## Density and volume per atom of crystals of space group P4mm from calculation

Below are 15 crystals of space group P4mm. Their density and volume per atom come from PBE calculations carried out in the unnamed plane-wave code. The mean atomic mass needs no calculation beyond the formula itself.

| crystal | density (g/cm³) | mean atomic mass (u) | volume per atom (Å³) |
|---|---|---|---|
| GaAs3 | 5.95 | 73.62 | 20.5 |
| Sc2GaN3 | 4.32 | 33.61 | 12.9 |
| AgPdCl3 | 4.10 | 64.13 | 26.0 |
| KNbMo3 | 6.18 | 83.97 | 22.6 |
| Cd3CuO | 8.07 | 83.36 | 17.1 |
| Li2TaO3 | 3.67 | 40.47 | 18.3 |
| AsTe2 | 5.60 | 110.04 | 32.6 |
| In3Se | 6.15 | 105.86 | 28.6 |
| IrSnS3 | 6.03 | 81.42 | 22.4 |
| OsWP3 | 9.34 | 93.40 | 16.6 |
| CrSiS | 4.53 | 37.38 | 13.7 |
| Y2SiSe | 5.02 | 71.22 | 23.6 |
| Ga2PdTe2 | 5.64 | 100.21 | 29.5 |
| ScAl2P3 | 2.82 | 31.97 | 18.8 |
| GaBiSe4 | 3.95 | 99.10 | 41.7 |

A larger volume per atom tends to go with a higher mean atomic mass in this table. For AgPdCl3 and OsWP3, the volume per atom is 26.0 Å³ and 16.6 Å³, and the mean atomic mass is 64.13 u and 93.40 u. Here the crystal with the larger volume per atom has the lower mean atomic mass, against the tendency. Of the crystals listed, 3 contain selenium. Their mean volume per atom is 31.3 Å³, compared with 20.9 Å³ for the others.